# Crystals that contain silicon: calculated effective hole mass and band gap

Calculated values only: effective hole mass and band gap of 8 crystals that contain silicon, obtained with VASP 6.6.1 at the rVV10 level. Before these calculations, all structures had been relaxed using PBE.

```json
[
  {"crystal": "SiPb2N2Cl2", "structure": "C2/m", "hole mass (mₑ)": 1.300, "band gap (eV)": 2.42},
  {"crystal": "Si7Ge3", "structure": "R3m", "hole mass (mₑ)": 0.150, "band gap (eV)": 0.37},
  {"crystal": "SiGe2SnO8", "structure": "Pm", "hole mass (mₑ)": 1.419, "band gap (eV)": 1.37},
  {"crystal": "TiSiC2", "structure": "P-4m2", "hole mass (mₑ)": 1.226, "band gap (eV)": 0.42},
  {"crystal": "SiSn3O8", "structure": "P2/m", "hole mass (mₑ)": 1.642, "band gap (eV)": 1.06},
  {"crystal": "HfSiC2", "structure": "P6_3mc", "hole mass (mₑ)": 0.431, "band gap (eV)": 1.09},
  {"crystal": "ZrSiC2", "structure": "P6_3mc", "hole mass (mₑ)": 0.240, "band gap (eV)": 0.73},
  {"crystal": "Sr2SiN2Cl2", "structure": "C2/m", "hole mass (mₑ)": 1.971, "band gap (eV)": 2.48}
]
```

Between Si7Ge3 (0.37 eV) and Sr2SiN2Cl2 (2.48 eV) lies the whole spread of band gap in this table. A larger band gap tends to come with a larger effective hole mass in this set. SiPb2N2Cl2 and SiSn3O8 go against this: SiPb2N2Cl2 has the larger band gap (2.42 eV against 1.06 eV), yet its effective hole mass is smaller, 1.300 mₑ against 1.642 mₑ.